Here are 7 crystals of three elements. For each one we give the density of states near the Fermi level and Debye temperature, calculated with PBE in VASP 6.6.1.

```
crystal               DOS within 0.2 eV of the Fermi level (states/eV per atom)  elastic Debye temperature (K)
Nb2SiN (P4/mmm)                                                           0.617                         515.41
VMoH (Cm)                                                                 0.403                         504.12
Ta2VOs (Heusler)                                                          0.635                         329.85
AgHgO (half-Heusler)                                                      0.258                         123.86
Sc3PbB (Pm-3m)                                                            0.275                         407.38
Rb2WBr6 (Fm-3m)                                                           1.265                         104.77
Zn2RhRu (Heusler)                                                         1.321                         343.28
```

In this table, the density of states near the Fermi level and the Debye temperature show no clear relation. The Debye temperature spans a range from 104.77 K for Rb2WBr6 to 515.41 K for Nb2SiN.